# Minimum direct gaps of crystals of space group I-4m2

The minimum direct gaps shown below were not measured but calculated, with PBEsol in FLEUR, for 9 crystals of space group I-4m2. The values of mean atomic mass are not outcomes of the calculations but follow from the formula of each crystal.

| crystal | minimum direct gap (eV) | mean atomic mass (u) |
|---|---|---|
| RbAlH4 | 4.02 | 19.41 |
| TiSiSn2O8 | 2.16 | 36.78 |
| RbScH4 | 2.12 | 22.41 |
| Mg2ZnTe3 | 1.75 | 82.80 |
| Al3AsP2 | 1.75 | 36.30 |
| KLiCdTe2 | 1.34 | 82.73 |
| B3AsN2 | 0.84 | 22.56 |
| Al2InSb3 | 0.76 | 89.01 |
| Cd2HgS3 | 0.43 | 86.93 |

If we sort the table by minimum direct gap, RbAlH4 comes out on top with 4.02 eV, and Cd2HgS3 sits at the bottom with 0.43 eV. As a rule of thumb for this table, a higher mean atomic mass mostly comes with a smaller minimum direct gap, even if not every pair of crystals follows it. Not every pair follows the trend, however. Mg2ZnTe3 has a higher mean atomic mass than B3AsN2, with 82.80 u compared with 22.56 u, but its minimum direct gap of 1.75 eV is larger than the 0.84 eV of B3AsN2.